The following table covers 7 copper interstitials and gives their defect formation energy and maximum gap near the Fermi level as calculated with rev-vdW-DF2 in Quantum ESPRESSO.

\begin{tabular}{lrrrr}
\hline
crystal & crystal structure & defect & defect formation energy (eV) & max. gap near the Fermi level (eV) \\
\hline
MgCl2 & CdI2 type & Cu interstitial, cell of 28 atoms & 4.11 & 2.1 \\
WS2 & P6\_3/mmc & Cu interstitial, cell of 25 atoms & 1.77 & 0.7 \\
WMoS4 & P-6m2 & Cu interstitial, cell of 25 atoms & 1.53 & 0.6 \\
WTe2 & P6\_3/mmc & Cu interstitial, cell of 25 atoms & 1.45 & 0.3 \\
MoS2 & P6\_3/mmc & Cu interstitial, cell of 25 atoms & 1.40 & 0.6 \\
Pb2SeS & P4/nmm & Cu interstitial, cell of 33 atoms & 1.25 & 0.3 \\
PbBi2Te4 & R-3m & Cu interstitial, cell of 29 atoms & 1.01 & 0.5 \\
\hline
\end{tabular}

Crystals with a higher defect formation energy mostly have a larger maximum gap near the Fermi level as well. One exception is the Cu interstitial in WTe2 compared with the Cu interstitial in PbBi2Te4. Its defect formation energy is higher (1.45 eV against 1.01 eV), while its maximum gap near the Fermi level is smaller (0.3 eV against 0.5 eV). All defects are neutral, and their energies refer to atoms exchanged with the pure elements.